For 10 point defects in crystals that contain tellurium we calculated the outward shift of the neighbours and density of states near the Fermi level with PBE in VASP, and the table collects those values.

```json
[
  {"crystal": "AgInTe2", "crystal structure": "R3m", "defect": "Te vacancy (next to 3 Ag and 1 In), cell of 27 atoms", "mean outward shift of neighbours (Å)": 0.15, "DOS within 0.4 eV of the Fermi level (states/eV per atom)": 0.1},
  {"crystal": "CuBiTeO", "crystal structure": "P4/nmm", "defect": "Te-on-Bi antisite, cell of 32 atoms", "mean outward shift of neighbours (Å)": -0.10, "DOS within 0.4 eV of the Fermi level (states/eV per atom)": 0.2},
  {"crystal": "CdSnTeSe", "crystal structure": "R3m", "defect": "Sn-on-Se antisite, cell of 28 atoms", "mean outward shift of neighbours (Å)": 0.05, "DOS within 0.4 eV of the Fermi level (states/eV per atom)": 0.2},
  {"crystal": "CaGa2GeTe", "crystal structure": "P6_3mc", "defect": "Ga-on-Te antisite, cell of 30 atoms", "mean outward shift of neighbours (Å)": -0.36, "DOS within 0.4 eV of the Fermi level (states/eV per atom)": 0.2},
  {"crystal": "ZrSnTe", "crystal structure": "P4/nmm", "defect": "Sn-on-Zr antisite, cell of 24 atoms", "mean outward shift of neighbours (Å)": 0.08, "DOS within 0.4 eV of the Fermi level (states/eV per atom)": 0.3},
  {"crystal": "GaInTe2", "crystal structure": "P2/m", "defect": "In vacancy (site 2 of 2), cell of 23 atoms", "mean outward shift of neighbours (Å)": 0.07, "DOS within 0.4 eV of the Fermi level (states/eV per atom)": 0.4},
  {"crystal": "PtTe2", "crystal structure": "CdI2 type", "defect": "Te vacancy, cell of 26 atoms", "mean outward shift of neighbours (Å)": 0.06, "DOS within 0.4 eV of the Fermi level (states/eV per atom)": 0.4},
  {"crystal": "IrTeSe", "crystal structure": "R3", "defect": "Te vacancy (site 1 of 2), cell of 23 atoms", "mean outward shift of neighbours (Å)": 0.03, "DOS within 0.4 eV of the Fermi level (states/eV per atom)": 0.6},
  {"crystal": "CdSnTe3", "crystal structure": "R3m", "defect": "Cd-on-Te antisite (next to 3 Cd and 3 Sn), cell of 35 atoms", "mean outward shift of neighbours (Å)": 0.07, "DOS within 0.4 eV of the Fermi level (states/eV per atom)": 0.6},
  {"crystal": "NiPtTe2", "crystal structure": "P-3m1", "defect": "Pt-on-Ni antisite, cell of 36 atoms", "mean outward shift of neighbours (Å)": 0.07, "DOS within 0.4 eV of the Fermi level (states/eV per atom)": 0.6}
]
```

So here the outward shift of the neighbours doesn't follow the density of states near the Fermi level in any obvious way.